Crystals of space group I-4 that contain tellurium: calculated Young's modulus, elastic constant C11, elastic constant C13 and formation energy

The table below lists the Young's modulus, elastic constant C11, elastic constant C13 and formation energy of 9 crystals of space group I-4 that contain tellurium. I calculated all values with SevenNet-l3i5 in SevenNet.

| crystal | Young's modulus (GPa) | C11 (GPa) | C13 (GPa) | formation energy (eV/atom) |
|---|---|---|---|---|
| AlInCu2Te4 | 50.46 | 62.1 | 38.1 | −0.319 |
| ZnHg4Te4Se | 35.89 | 51.4 | 32.2 | −0.239 |
| MgHg4Te4Se | 32.73 | 48.7 | 31.3 | −0.315 |
| CdHg4Te4Se | 32.19 | 47.6 | 30.8 | −0.235 |
| AlGaCdTe4 | 35.20 | 33.5 | 21.1 | −0.439 |
| ZnGaInTe4 | 38.53 | 42.1 | 20.3 | −0.395 |
| Sc2CdTe4 | 21.18 | 27.7 | 17.6 | −0.834 |
| AlTlCdTe4 | 29.26 | 31.7 | 17.4 | −0.349 |
| ScAlCdTe4 | 27.66 | 31.9 | 17.2 | −0.661 |

I find the highest formation energy for CdHg4Te4Se, −0.235 eV/atom, and the lowest for Sc2CdTe4, −0.834 eV/atom. As a tendency, the elastic constant C11 and the formation energy rise together in this table. AlInCu2Te4 and CdHg4Te4Se go against this: with 62.1 GPa against 47.6 GPa, AlInCu2Te4 has the higher elastic constant C11, while its formation energy (−0.319 eV/atom) is lower than that of CdHg4Te4Se (−0.235 eV/atom). In elastic constant C11, AlTlCdTe4 and ScAlCdTe4 are nearly twins (31.7 GPa and 31.9 GPa). In formation energy they are not, with −0.349 eV/atom for AlTlCdTe4 and −0.661 eV/atom for ScAlCdTe4. The 3 crystals that contain selenium have a mean formation energy of −0.263 eV/atom, the others one of −0.499 eV/atom.